We calculated the band gaps of 11 crystals of space group P4/m with HSE06, using VASP 6.6.1, and list them in the following table. Crystal structures were taken from earlier PBEsol relaxations. Mean atomic masses follow directly from the formulas and are not calculation results.

| crystal | band gap (eV) | mean atomic mass (u) |
|---|---|---|
| Li2HfWO6 | 3.50 | 47.22 |
| Sr2ZrTiO6 | 3.91 | 41.03 |
| Sr4ZrHf2TiO12 | 4.31 | 51.93 |
| Li2TiWO6 | 2.84 | 34.16 |
| Li2WPbO6 | 1.49 | 50.09 |
| Sr2ZrSnO6 | 5.10 | 48.12 |
| Li2WGeO6 | 2.97 | 36.63 |
| Li2TaNbSe6 | 0.00 | 76.16 |
| Li2WSnO6 | 3.41 | 41.24 |
| Li2TaNbO6 | 3.36 | 38.37 |
| Na2TaNbO6 | 3.27 | 41.58 |

The values of mean atomic mass scatter without a clear dependence on band gap. The largest band gap in the table belongs to Sr2ZrSnO6 (5.10 eV), the smallest band gap to Li2TaNbSe6 (0.00 eV). The mean band gap is 4.44 eV among the 3 crystals that contain zirconium and 2.60 eV among the rest.